# Outward shift of the neighbours and maximum shift of a host atom for a set of point defects in crystals that contain selenium

The following table gives calculated values for 13 point defects in crystals that contain selenium: the outward shift of the neighbours and maximum shift of a host atom, obtained with PET-OMat-S in UPET.

```
crystal       crystal structure                                                                                       defect  mean outward shift of neighbours (Å)  max. shift of a host atom (Å)
Cd2SeS                     P3m1                                          Cd vacancy (next to 1 S and 3 Se), cell of 31 atoms                                -0.103                           0.12
Sb2As2Te3Se3                  –                                  Sb vacancy (next to 3 Se and 2 Te), sheet, cell of 29 atoms                                -0.071                           0.70
Cd2TeSe                    P3m1                                                          Se-on-Te antisite, cell of 36 atoms                                -0.130                           0.13
GaMo4Se4S4                   Cm                                                    S vacancy (site 3 of 3), cell of 25 atoms                                -0.092                           0.10
PtSnSeS3                   Ima2                                                           S-on-Pt antisite, cell of 24 atoms                                 0.090                           0.19
HgAl2Se4                 spinel                                                          Hg-on-Al antisite, cell of 28 atoms                                 0.188                           0.25
CsFeSe2                    Immm                                                                 Cs vacancy, cell of 31 atoms                                -0.018                           0.53
Ga2HgSe4                    I-4                                            Se-on-Ga antisite (site 2 of 2), cell of 35 atoms                                 0.235                           0.33
Zn2SeS                     P3m1  Zn vacancy (next to 3 S and 1 Se), +1% biaxial strain in the (0001) plane, cell of 35 atoms                                -0.009                           0.16
Zn3CdSe2S2                 P3m1                                                   Zn vacancy (site 1 of 3), cell of 31 atoms                                -0.062                           0.10
Na3SbSe3                  P2_13                                                                 Sb vacancy, cell of 27 atoms                                -0.302                           2.18
SrLi4Se2I2               P4/mmm                                                    I vacancy (8-fold site), cell of 35 atoms                                 0.291                           0.29
ZrHf2TeSe5                    –                                     Te-on-Se antisite (site 3 of 5), sheet, cell of 27 atoms                                 0.033                           0.05
```

With 2.18 Å, the maximum shift of a host atom of the Sb vacancy in Na3SbSe3 is the largest in the table. The maximum shift of a host atom of the Te-on-Se antisite in ZrHf2TeSe5, 0.05 Å, is the smallest. The maximum shift of a host atom does not rise or fall with the outward shift of the neighbours in any consistent manner here.